## Computed band gap on the k-point mesh and maximum atomic spin moment across a set of crystals of space group C2/c that contain fluorine

This table reports the band gap on the k-point mesh and maximum atomic spin moment of 11 crystals of space group C2/c that contain fluorine, calculated with r2SCAN using VASP. The geometries used here come from an earlier relaxation with PBE+U. A gap below 0.1 eV counts as zero. Mean atomic masses were obtained from the formulas and are not outputs of the calculations.

| crystal | mean atomic mass (u) | gap on the k-point mesh (eV) | max. spin moment of an atom (μB) |
|---|---|---|---|
| RbNi2F6 | 35.20 | 0.00 | 2.1 |
| CoCu2F5 | 35.13 | 0.00 | 2.8 |
| MgCdFeF6 | 34.06 | 0.41 | 3.7 |
| KCo3F7 | 31.72 | 0.56 | 2.8 |
| VAgF4 | 39.13 | 0.92 | 1.9 |
| LiVTl2F6 | 58.06 | 1.03 | 1.9 |
| Na2CoF5 | 24.99 | 1.18 | 3.2 |
| CrBiO2F2 | 55.16 | 1.63 | 2.8 |
| Rb3V2O2F7 | 37.38 | 1.75 | 1.1 |
| BaInNiF7 | 44.38 | 2.30 | 1.8 |
| CaCrF5 | 26.72 | 2.64 | 2.9 |

Here the band gap on the k-point mesh and the maximum atomic spin moment appear to be largely unrelated. Averaged over the 3 entries that contain cobalt, the band gap on the k-point mesh is 0.58 eV, whereas the remaining crystals average 1.33 eV.